This table gives the bulk modulus, mean nearest-neighbour distance and formation energy of 9 crystals that contain tungsten. The values come from vdW-DF-C09 calculations run in SIESTA. Unlike the other columns, the mean atomic mass is fixed by the formula.

```
crystal    structure  mean atomic mass (u)  bulk modulus (GPa)  mean nearest-neighbour distance (Å)  formation energy (eV/atom)
WO3             Cmcm                 57.96              178.58                                 1.82                      −2.317
WO3           P4/nmm                 57.96              189.48                                 1.84                      −2.315
WO3           P6/mmm                 57.96              184.50                                 1.91                      −2.286
W2S5O         I4/mmm                 68.00              119.19                                 2.17                      −0.485
WMo3S8          Pmm2                 60.68               65.98                                 2.41                      −1.248
RhW          WC type                143.38              317.78                                 2.73                      −0.076
WMo        CsCl type                139.90              308.40                                 2.73                      −0.015
RuW          WC type                142.45              331.28                                 2.73                       0.094
ZrHfW2Mo2       Imm2                138.22              222.74                                 2.82                      −0.132
```

The largest value of the bulk modulus is 331.28 GPa, for RuW. The smallest is 65.98 GPa, for WMo3S8. A higher bulk modulus tends to go with a higher formation energy. The rule does not hold for every pair.

WO3 (P4/nmm) and W2S5O go against this tendency. WO3 (P4/nmm) has the higher bulk modulus of the two (189.48 GPa against 119.19 GPa). Yet its formation energy is lower (−2.315 eV/atom against −0.485 eV/atom). Another exception is the pair of WO3 (Cmcm) and WMo3S8. WO3 (Cmcm) has the higher bulk modulus, with 178.58 GPa against 65.98 GPa. Yet the formation energy of WO3 (Cmcm) is lower, with −2.317 eV/atom against −1.248 eV/atom. Among the crystals, 4 contain oxygen. Their mean bulk modulus is 167.94 GPa, against 249.24 GPa for the rest.